Using VASP with HSE06, we computed band gaps for 8 crystals of space group Imm2 that contain phosphorus. The values follow. All crystal structures had been relaxed with PBE before these calculations. Only the mean atomic mass is not a calculated quantity, as it is set by the formula.

```
crystal,band gap (eV),mean atomic mass (u)
In3SbP2,0.485,88.0
GaIn4AsP4,1.054,72.8
Ga3SbP2,1.321,65.5
Ga3As2P,1.526,65.0
GaIn2P3,1.527,65.4
Al5SbAs3P,1.792,51.2
Al2InAs2P,1.948,58.3
TiSnP2N6,2.111,31.3
```

With 2.111 eV, TiSnP2N6 tops the table in band gap. At the bottom is In3SbP2, with 0.485 eV. Crystals whose mean atomic mass is higher tend to have a smaller band gap. One case against the tendency is GaIn2P3 versus Ga3As2P: mean atomic mass 65.4 u against 65.0 u, but band gap 1.527 eV against 1.526 eV, so the band gap of GaIn2P3 is larger.